Computed Grüneisen parameter and basal-plane thermal expansion coefficient at 300 K of selected crystals of space group P3m1 that contain antimony

This table collects calculated Grüneisen parameter and basal-plane thermal expansion coefficient at 300 K for 15 crystals of space group P3m1 that contain antimony, obtained with PBEsol in VASP.

```
crystal   Grüneisen parameter at 300 K  basal-plane thermal expansion coefficient at 300 K (×10⁻⁶/K)
Al3SbP2                           0.41                                                             3
InAlSb2                           0.45                                                             4
Al4SbAs3                          0.45                                                             4
Al2SbP                            0.42                                                             4
Al2SbAs                           0.45                                                             4
AlGaSbP                           0.53                                                             4
In4SbAs3                          0.52                                                             4
GaAlSb2                           0.56                                                             5
In2SbAs                           0.52                                                             5
GaInSb2                           0.57                                                             5
Ga3SbP2                           0.68                                                             6
In2SbP                            0.61                                                             6
Ga4SbAs3                          0.70                                                             6
Ga2SbAs                           0.70                                                             6
Ga2SbP                            0.75                                                             6
```

The largest Grüneisen parameter belongs to Ga2SbP, at 0.75, while Al3SbP2 has the smallest, at 0.41. The basal-plane thermal expansion coefficient at 300 K and the Grüneisen parameter tend to rise together: a larger basal-plane thermal expansion coefficient at 300 K usually goes with a larger Grüneisen parameter. Compared with AlGaSbP, In2SbAs has a larger basal-plane thermal expansion coefficient at 300 K (5 ×10⁻⁶/K against 4 ×10⁻⁶/K) but a smaller Grüneisen parameter (0.52 against 0.53), which runs against the trend. Grouping the crystals shows that the 7 which contain aluminium reach a mean Grüneisen parameter of 0.47, against 0.63 for the others.